Results for crystals that contain aluminium: formation energy, mean nearest-neighbour distance, density and band gap

The following table gives the formation energy, mean nearest-neighbour distance, density and band gap of 10 crystals that contain aluminium, as calculated in VASP with r2SCAN.

| crystal | structure | formation energy (eV/atom) | mean nearest-neighbour distance (Å) | density (g/cm³) | band gap (eV) |
|---|---|---|---|---|---|
| AlS | Pnnm | −0.99 | 2.292 | 2.123 | 2.126 |
| NaMgAlSe3 | C2/c | −1.07 | 2.463 | 3.530 | 1.900 |
| YSc2AlN4 | Cccm | −1.77 | 2.193 | 4.663 | 0.835 |
| AlGaIn2Te3Se | Immm | −0.32 | 2.873 | 6.094 | 0.000 |
| Al2RhRu | P2/m | −1.00 | 2.555 | 8.114 | 0.000 |
| Al4GaB3Sb8 | Cm | 0.13 | 2.435 | 4.901 | 0.000 |
| Na3Al3Ga2N6 | P-6 | −0.27 | 1.936 | 3.649 | 0.000 |
| Al5Ni2Ru3 | P2/m | −0.78 | 2.507 | 7.262 | 0.000 |
| Al2Ga5Bi3As4 | R3m | −0.22 | 2.530 | 5.933 | 0.000 |
| ZrAlWC | P3m1 | −0.42 | 2.346 | 8.724 | 0.000 |

The band gap and the formation energy mostly move in opposite directions. A crystal with a larger band gap usually has a lower formation energy. One exception: AlS has a larger band gap than YSc2AlN4 (2.126 eV against 0.835 eV), while the formation energy of AlS is higher (−0.99 eV/atom against −1.77 eV/atom). The formation energy ranges from −1.77 eV/atom for YSc2AlN4 to 0.13 eV/atom for Al4GaB3Sb8. The 4 crystals that contain gallium have a mean formation energy of −0.17 eV/atom. For the others, the mean is −1.01 eV/atom.